# Calculated mean nearest-neighbour distance and density of crystals that contain tantalum

Using VASP 6.6.1 with r2SCAN, we calculated the mean nearest-neighbour distance and density of 12 crystals that contain tantalum. The results are tabulated here. The mean atomic mass is not a calculated result but follows from the formula. As with any such calculation, the results leave open whether all of these crystals can be made. Several exist only on paper.

| crystal | structure | mean atomic mass (u) | mean nearest-neighbour distance (Å) | density (g/cm³) |
|---|---|---|---|---|
| TaW2B6 | R-3m | 68 | 1.95 | 12.67 |
| Na3TaNb2O9 | Amm2 | 39 | 2.02 | 5.18 |
| TaNb3N5 | Cm | 59 | 2.11 | 8.68 |
| TaNb2W3C5 | Cm | 89 | 2.12 | 12.66 |
| TaVS5 | Cmmm | 56 | 2.25 | 2.94 |
| HfTaC2 | P4/mmm | 96 | 2.26 | 13.59 |
| TiTaSi4 | C2/m | 57 | 2.49 | 6.49 |
| Ta2MoSi6 | C222 | 70 | 2.55 | 8.21 |
| Ta5Ge3 | I4/mcm | 140 | 2.63 | 14.10 |
| TaNbWSi6 | I4mm | 70 | 2.63 | 8.16 |
| TaWMo4 | Cmmm | 125 | 2.72 | 12.88 |
| TaRu2Sn | Heusler | 125 | 2.75 | 13.01 |

We find the smallest mean nearest-neighbour distance for TaW2B6, 1.95 Å, and the largest for TaRu2Sn, 2.75 Å. Where the mean atomic mass is higher, the mean nearest-neighbour distance is usually larger too. An exception is TaW2B6, whose mean atomic mass of 68 u exceeds that of TaVS5 (56 u), yet whose mean nearest-neighbour distance (1.95 Å) is smaller than that of TaVS5 (2.25 Å). TaNb2W3C5 and TiTaSi4 also deviate from this trend. Although TaNb2W3C5 has the higher mean atomic mass (89 u against 57 u for TiTaSi4), its mean nearest-neighbour distance is smaller, at 2.12 Å compared with 2.49 Å.